## Point defects in crystals that contain silicon: gap between filled and empty levels and maximum atomic spin moment

Here you will find 11 point defects in crystals that contain silicon, each with its gap between filled and empty levels and maximum atomic spin moment. None of these values are measured. They come from PBE+D3 calculations run in CP2K. The structures used here are not relaxed with the same method. They were relaxed earlier with r2SCAN.

```
crystal,crystal structure,defect,gap between filled and empty levels (eV),max. spin moment of an atom (μB)
SiGe3O8,C2,"Ge vacancy (site 2 of 2), cell of 23 atoms",1.15,0.944
Mg2SiSnN4,Pc,"N vacancy (site 1 of 4), cell of 31 atoms",0.27,0.361
ZnCdSiGeO6,R3,"Al-doped, cell of 40 atoms",0.00,0.096
K2SiF6,Fm-3m,"K vacancy, cell of 35 atoms",0.00,0.049
Si3Ge2SnN8,C2,"Ga-doped, cell of 28 atoms",0.05,0.606
Si5GeN8,Pm,"C-doped, cell of 28 atoms",0.65,0.801
SiGe5N8,I-4,6.25% O,0.02,0.713
SiGe2SnO8,P2,"Ge vacancy (site 2 of 2), cell of 23 atoms",0.09,0.740
Si2GeN4,Imma,"C-doped, cell of 28 atoms",0.00,0.544
Si5C3,P-43m,"C interstitial, cell of 33 atoms",0.20,0.689
SiO2,P3_221,"Al-doped, cell of 27 atoms",0.00,0.224
```

As a rule, the maximum atomic spin moment is larger where the gap between filled and empty levels is larger. This is a tendency, not a strict law. Compare the N vacancy in Mg2SiSnN4 with SiGe5N8 with 6.25% O. Although the N vacancy in Mg2SiSnN4 has the larger gap between filled and empty levels (0.27 eV, against 0.02 eV), its maximum atomic spin moment of 0.361 μB is smaller than the 0.713 μB of SiGe5N8 with 6.25% O.